For 8 crystals of space group Cm, the band gaps were calculated at the revPBE level in FLEUR MaX-R8.1. The results are tabulated below. Before these calculations, all structures were relaxed with PBE. The mean atomic mass column was taken from the formula, not from the calculations.

```
crystal      band gap (eV)  mean atomic mass (u)
Al2GaN3               3.19                 27.62
Al2InN3               1.63                 35.13
MgZn3O4               1.37                 35.56
Ge2Sn2Te3Se           0.28                105.56
In4SbAsP2             0.00                 89.74
Bi3Sb                 0.00                187.17
InAgSn                0.00                113.80
PbBi3                 0.00                208.53
```

In most cases, the crystals with the larger band gap showed the lower mean atomic mass. The trend did not hold for Ge2Sn2Te3Se compared with In4SbAsP2. Although Ge2Sn2Te3Se had the larger band gap (0.28 eV versus 0.00 eV), its mean atomic mass (105.56 u) was higher than that of In4SbAsP2 (89.74 u).